Computed lattice parameter b, lattice parameter c and mean nearest-neighbour distance for a set of crystals of space group P2_1 that contain iridium

For 7 crystals of space group P2_1 that contain iridium, the lattice parameter b, lattice parameter c and mean nearest-neighbour distance were calculated with MACE-MPA-0 using MACE, and the results are gathered in the following table.

```
crystal	b (Å)	c (Å)	mean nearest-neighbour distance (Å)
RhIrSb2Se2	6.255	6.25	2.5811
IrMoGe2	4.959	4.92	2.4871
CoIrGe2	4.775	4.83	2.3860
Al2CoIr	4.769	4.74	2.4365
CoIrSiGe	4.647	4.73	2.3840
IrRuSi2	4.702	4.73	2.4646
CoIrSi2	4.588	4.62	2.3555
```

The largest lattice parameter c in the table is found for RhIrSb2Se2, namely 6.25 Å, and the smallest for CoIrSi2, namely 4.62 Å. The lattice parameter b and the lattice parameter c broadly move together in this set, so that crystals with a larger lattice parameter b mostly show a larger lattice parameter c as well. Averaging the lattice parameter c separately gives 4.73 Å for the 4 crystals that contain cobalt and 5.30 Å for the rest of the table.